Computed volume per atom, net spin moment per atom and formation energy for crystals that contain iron

Calculations with PBE in the unnamed code provided the volume per atom, net spin moment per atom and formation energy of 10 crystals that contain iron, which are listed in the table below.

```
crystal	volume per atom (Å³)	net moment per atom (μB)	formation energy (eV/atom)
Fe7Sn4 (P-6m2)	15.6	1.4	0.16
FePd3 (P4/mmm)	14.7	0.0	-0.09
Mn3Fe3Sn2 (P-6m2)	13.9	1.5	0.09
NaFeAsO4 (Pnma)	12.7	0.6	-1.33
Na2MnFeF6 (C2/m)	12.6	0.9	-2.36
Fe4Ni (C2/m)	11.6	2.1	0.07
FeNi3 (Fm-3m)	11.2	1.1	0.02
FeCo6Ni5 (P3m1)	10.9	1.3	-0.01
FeCo3 (P4/mmm)	10.9	1.0	0.10
MnFeC2O6 (R-3)	10.3	0.9	-1.31
```

The largest net spin moment per atom in the table belongs to Fe4Ni (2.1 μB), the smallest to FePd3 (0.0 μB). The net spin moment per atom and the formation energy tend to rise together: where the net spin moment per atom is larger, the formation energy is mostly higher too. The trend does not hold for Na2MnFeF6 and FePd3. Although the net spin moment per atom of Na2MnFeF6 is larger, at 0.9 μB compared with 0.0 μB, its formation energy is lower: -2.36 eV/atom against -0.09 eV/atom. Another counterexample is given by Fe4Ni and Fe7Sn4. With 2.1 μB, the net spin moment per atom of Fe4Ni is larger than the 1.4 μB of Fe7Sn4, whereas the formation energy of Fe4Ni, 0.07 eV/atom, is lower than that of Fe7Sn4, 0.16 eV/atom.